**Computed maximum atomic spin moment and density of states near the Fermi level of point defects in crystals that contain cobalt**

Listed here are 9 point defects in crystals that contain cobalt, each with its maximum atomic spin moment and density of states near the Fermi level as calculated in VASP 6.6.1 at the rSCAN level. These calculations start from structures that had already been relaxed with PBEsol.

| crystal | crystal structure | defect | max. spin moment of an atom (μB) | DOS within 0.4 eV of the Fermi level (states/eV per atom) |
|---|---|---|---|---|
| FeCo2Ni | P4/mmm | 25% Cu | 2.909 | 0.79 |
| MgCoO2 | R-3m | 25% Bi | 2.450 | 0.29 |
| CoRu2Sn | Heusler | Co-on-Sn antisite, cell of 32 atoms | 2.293 | 0.83 |
| Co4SiGe | Pmc2_1 | 12.5% Fe | 2.166 | 0.66 |
| CoCuPt | P3m1 | 25% Ru | 2.040 | 0.72 |
| TiCo2 | cubic Laves | Mo-doped, cell of 24 atoms | 1.382 | 1.04 |
| CoS2 | Pa-3 | P-doped, cell of 24 atoms | 1.066 | 0.32 |
| Ti2MnCo | Heusler | W-doped, cell of 32 atoms | 0.992 | 0.47 |
| Al2Co | CdI2 type | Co vacancy, cell of 26 atoms | 0.961 | 0.49 |

No clear trend links the density of states near the Fermi level to the maximum atomic spin moment in the data shown here. The maximum atomic spin moment ranges from 0.961 μB for the Co vacancy in Al2Co up to 2.909 μB for FeCo2Ni with 25% Cu.